**Computed band gap, volume per atom and formation energy of crystals of space group P3m1**

Calculations with BEEF-vdW, performed in VASP 6.6.1, yield the band gap, volume per atom and formation energy of the 8 crystals of space group P3m1 listed below.

| crystal | band gap (eV) | volume per atom (Å³) | formation energy (eV/atom) |
|---|---|---|---|
| Ga8Sb7P | 0.000 | 29.257 | -0.17 |
| InBSb2 | 0.000 | 27.058 | 0.46 |
| NbMo2Te4Se2 | 0.000 | 26.397 | -0.43 |
| TaMo2Te4Se2 | 0.000 | 26.456 | -0.41 |
| MgSnPbTe3 | 0.268 | 32.620 | -0.49 |
| MgSnPbS3 | 0.436 | 23.823 | -0.82 |
| WMo2Te4Se2 | 0.531 | 25.958 | -0.29 |
| Cd2Pb2Te3Se | 1.095 | 41.189 | -0.38 |

Within this table, the band gap and the formation energy show no clear relation. The mean band gap is 0.600 eV over the 3 crystals that contain lead and 0.106 eV over the remaining ones. The calculations do not show which of these crystals can actually be prepared. Some have been described only theoretically.